Crystals that contain cadmium, calculated band gap and bulk modulus

Listed are 7 crystals that contain cadmium with their band gap and bulk modulus, as calculated with r2SCAN+rVV10 in the unnamed code.

```
crystal           band gap (eV)  bulk modulus (GPa)
CdSO4 (Pmn2_1)             4.03               80.04
Cd4N (Pm-3m)               0.00               76.57
CdI2 (P6_3mc)              2.63               18.64
CdPbS2 (P4/mmm)            0.00               68.08
CdI2 (CdI2 type)           2.77               18.63
CdI2 (P3m1)                2.68               18.63
CdCl2 (R-3m)               4.10               23.75
```

The band gap and the bulk modulus show no clear relation in this table. With almost equal band gap, 4.03 eV for CdSO4 and 4.10 eV for CdCl2, the two differ clearly in bulk modulus: 80.04 GPa against 23.75 GPa.